Density, minimum direct gap and formation energy of crystals of two elements

This table covers 6 crystals of two elements. It gives their density, minimum direct gap and formation energy, calculated with rev-vdW-DF2. The program was CP2K. The mean atomic mass is not a calculated result. It follows from the formula.

```
crystal           density (g/cm³)  minimum direct gap (eV)  formation energy (eV/atom)  mean atomic mass (u)
SbI3 (P-31m)                  4.9                     1.76                      -0.669                125.62
HgS (P3_221)                  7.9                     1.08                      -0.232                116.33
B2Te5 (I4/m)                  5.8                     0.99                       0.238                 94.23
NaBr (rock salt)              3.2                     4.04                      -1.772                 51.45
GeC3 (P-4m2)                  5.2                     1.48                       0.872                 27.17
SiC (P6_3mc)                  3.2                     3.44                      -0.256                 20.05
```

As a rule, the density is lower where the minimum direct gap is larger. The rule is not strict. Compare HgS and B2Te5. The minimum direct gap of HgS is larger: 1.08 eV against 0.99 eV. But its density is higher: 7.9 g/cm³ against 5.8 g/cm³.